**Results for boron-doped crystals: change in volume per atom, density of states near the Fermi level and distance to the site's neighbours**

The values in this table come from PBE calculations in the unnamed plane-wave code and cover the change in volume per atom, density of states near the Fermi level and distance to the site's neighbours of 9 boron-doped crystals.

| crystal | crystal structure | defect | change in volume (%) | DOS within 0.4 eV of the Fermi level (states/eV per atom) | mean distance to neighbours (Å) |
|---|---|---|---|---|---|
| SnC | P3m1 | B-doped, cell of 24 atoms | 0.930 | 0.1 | 1.584 |
| Ge15Sn | Cm | B-doped, cell of 32 atoms | −3.465 | 0.1 | 2.168 |
| Si2GeC | P6_3mc | B-doped, cell of 32 atoms | 0.645 | 0.2 | 2.063 |
| NbMo3C2N2 | P3m1 | B-doped, cell of 32 atoms | 0.593 | 0.3 | 2.226 |
| Al4Cu3 | C2/m | B-doped, cell of 35 atoms | −0.641 | 0.3 | 2.668 |
| Zr2SnC | P6_3/mmc | B-doped, cell of 32 atoms | 0.882 | 0.4 | 2.353 |
| ZrTiN2 | R-3m | B-doped, cell of 32 atoms | 1.147 | 0.4 | 2.238 |
| Al4Co3Ni | Im-3m | B-doped, cell of 32 atoms | −0.870 | 0.5 | 2.428 |
| TaNbCN | Pmm2 | B-doped, cell of 32 atoms | 0.721 | 0.6 | 2.275 |

Where the distance to the site's neighbours is larger, the density of states near the Fermi level is mostly higher too. B-doped Al4Cu3 departs from this tendency: its distance to the site's neighbours is larger than that of B-doped TaNbCN (2.668 Å against 2.275 Å), yet its density of states near the Fermi level is lower (0.3 states/eV per atom against 0.6 states/eV per atom).